**Calculated formation energy and volume per atom of crystals of space group P4/nmm**

Using VASP and PBEsol, we calculated the formation energy and volume per atom for 6 crystals of space group P4/nmm, and the table shows the results.

| crystal | formation energy (eV/atom) | volume per atom (Å³) |
|---|---|---|
| NaHgP | -0.115 | 22.0 |
| LaCu2Sn2 | -0.507 | 20.9 |
| ZrCuSn2 | -0.400 | 19.5 |
| CuCl | -0.388 | 19.1 |
| ZrCuGe2 | -0.564 | 16.1 |
| ZrCuSi2 | -0.613 | 15.1 |

A larger volume per atom mostly comes with a higher formation energy. LaCu2Sn2 and CuCl go against this trend. LaCu2Sn2 has the larger volume per atom (20.9 Å³ against 19.1 Å³), yet its formation energy is lower, at -0.507 eV/atom against -0.388 eV/atom.